Here are the transverse speed of sound, band gap and longitudinal speed of sound of 12 crystals of two elements, as obtained from GFN1-xTB calculations with tblite.

\begin{tabular}{lrrr}
\hline
crystal & transverse speed of sound (km/s) & band gap (eV) & longitudinal speed of sound (km/s) \\
\hline
SiC7 (P-43m) & 9.191 & 4.644 & 15.17 \\
GeC7 (P-43m) & 7.846 & 4.478 & 12.89 \\
GeC (P3m1) & 4.383 & 3.017 & 7.34 \\
GeC (zinc blende) & 4.379 & 3.019 & 7.32 \\
Si11Sn (Cm) & 4.036 & 0.383 & 7.30 \\
Si5Ge3 (P-43m) & 3.559 & 0.245 & 6.42 \\
Ge5C3 (P-43m) & 3.506 & 0.000 & 6.22 \\
SiGe3 (Cm) & 2.932 & 0.244 & 5.33 \\
Ge3C (P3m1) & 2.477 & 0.000 & 5.16 \\
ZrSe2 (Pca2\_1) & 2.243 & 0.442 & 4.14 \\
Nb5S4 (I4/m) & 2.245 & 0.000 & 4.10 \\
TiS2 (Fd-3m) & 2.373 & 0.275 & 4.09 \\
\hline
\end{tabular}

Split the table into the 6 crystals that contain carbon and the others: the mean band gap is 2.526 eV for the first group and 0.265 eV for the second. There is a tendency for the longitudinal speed of sound to be higher where the band gap is larger. Compare TiS2 with Ge5C3: at 0.275 eV against 0.000 eV, the band gap of TiS2 is larger, while its longitudinal speed of sound of 4.09 km/s is lower than the 6.22 km/s of Ge5C3. The comparison of ZrSe2 with Si5Ge3 likewise goes against the trend. The band gap of ZrSe2 is larger (0.442 eV vs. 0.245 eV), yet the longitudinal speed of sound of ZrSe2 is lower (4.14 km/s vs. 6.42 km/s).